## Point defects in crystals that contain oxygen: maximum atomic spin moment and maximum gap near the Fermi level

Using revPBE in SIESTA, I worked out the maximum atomic spin moment and maximum gap near the Fermi level for 9 point defects in crystals that contain oxygen, and these calculated values make up the table below. The crystal structures had already been relaxed with PBE before these calculations were done.

| crystal | crystal structure | defect | max. spin moment of an atom (μB) | max. gap near the Fermi level (eV) |
|---|---|---|---|---|
| NaLiCr2O4 | P-1 | Pb-doped, cell of 32 atoms | 2.70 | 0.5 |
| MgZn3O4 | Cm | Mn-doped, cell of 32 atoms | 4.45 | 0.5 |
| KO | P-62m | N-doped, cell of 36 atoms | 0.61 | 0.9 |
| NbVO5 | Cm | O vacancy (next to 1 Nb and 2 V), cell of 27 atoms | 0.80 | 1.5 |
| AlGaIn2O6 | P-6m2 | In vacancy, cell of 29 atoms | 0.37 | 1.7 |
| La2Zr2O7 | Fd-3m | Cl-doped, cell of 44 atoms | 0.20 | 3.5 |
| LuYSi2O7 | C2 | 7.14% N | 0.65 | 3.5 |
| HfO2 | I4_1/amd | Nb-doped, cell of 30 atoms | 0.71 | 3.5 |
| HfGeO4 | I4_1/a | Al-doped, cell of 24 atoms | 0.13 | 4.1 |

There is a general tendency for the maximum gap near the Fermi level to be smaller where the maximum atomic spin moment is larger. LuYSi2O7 with 7.14% N goes against this. Its maximum atomic spin moment is larger than that of the In vacancy in AlGaIn2O6 (0.65 μB against 0.37 μB), yet its maximum gap near the Fermi level is larger (3.5 eV against 1.7 eV). Mn-doped MgZn3O4 comes out with the largest maximum atomic spin moment in the table, 4.45 μB, whilst Al-doped HfGeO4 has the smallest maximum atomic spin moment, 0.13 μB.